Using SevenNet 0.13.0, SevenNet-0 calculations were carried out for 11 crystals of space group P4/nmm that contain phosphorus. The table holds their calculated density and lattice parameter a. The mean atomic mass column followed directly from each formula and was not calculated.

```
crystal,density (g/cm³),mean atomic mass (u),a (Å)
ZrNiP2,6.004,53.0,3.62
LaCrPO,5.752,59.5,3.95
ZrPtP2,8.761,87.1,3.81
LiFeP,3.827,31.3,3.70
YAlPt2P,9.597,107.4,4.47
BaZnPF,4.953,63.2,4.18
ZrCoP2,6.086,53.0,3.61
ZrIrP2,8.939,86.3,3.85
YPt2SnP,10.387,125.8,4.44
ZrPdP2,6.579,64.9,3.74
NaMnP,3.531,36.3,3.77
```

A larger lattice parameter a tended to go with a higher mean atomic mass. BaZnPF (lattice parameter a 4.18 Å, mean atomic mass 63.2 u) and ZrPtP2 (lattice parameter a 3.81 Å, mean atomic mass 87.1 u) did not fit: the crystal with the larger lattice parameter a had the lower mean atomic mass. Across the table, the lattice parameter a ranged from 3.61 Å for ZrCoP2 to 4.47 Å for YAlPt2P. The series ZrNiP2 3.62 Å, ZrPdP2 3.74 Å, ZrPtP2 3.81 Å differed in one element only, taken down a group, and the lattice parameter a grew at each step. For the 3 entries that contain platinum, the mean lattice parameter a came to 4.24 Å. For the others it came to 3.80 Å.